Crystals with the cubic perovskite structure: calculated lattice parameter a and maximum zone-centre phonon frequency without LO shift

The lattice parameter a and maximum zone-centre phonon frequency without LO shift of 8 crystals with the cubic perovskite structure are tabulated below. I obtained them from calculations with rev-vdW-DF2, carried out in CP2K.

| crystal | a (Å) | max. phonon at Γ, no LO shift (cm⁻¹) |
|---|---|---|
| SrTiO3 | 3.927 | 508.17 |
| CsGeBr3 | 5.561 | 80.32 |
| SrSnO3 | 4.121 | 631.58 |
| CsGeCl3 | 5.294 | 108.74 |
| CsGeI3 | 5.966 | 67.65 |
| SrHfO3 | 4.109 | 558.19 |
| SrTaO3 | 4.030 | 610.34 |
| SrZrO3 | 4.169 | 538.51 |

No crystal in the table exceeds CsGeI3 in lattice parameter a (5.966 Å), and none falls below SrTiO3 (3.927 Å). Sorting the table by lattice parameter a puts most crystals in roughly the reverse order by maximum zone-centre phonon frequency without LO shift, so a larger lattice parameter a usually means a lower maximum zone-centre phonon frequency without LO shift. An example against the trend: SrSnO3 has a larger lattice parameter a than SrTiO3, 4.121 Å compared with 3.927 Å, and still a higher maximum zone-centre phonon frequency without LO shift, 631.58 cm⁻¹ compared with 508.17 cm⁻¹.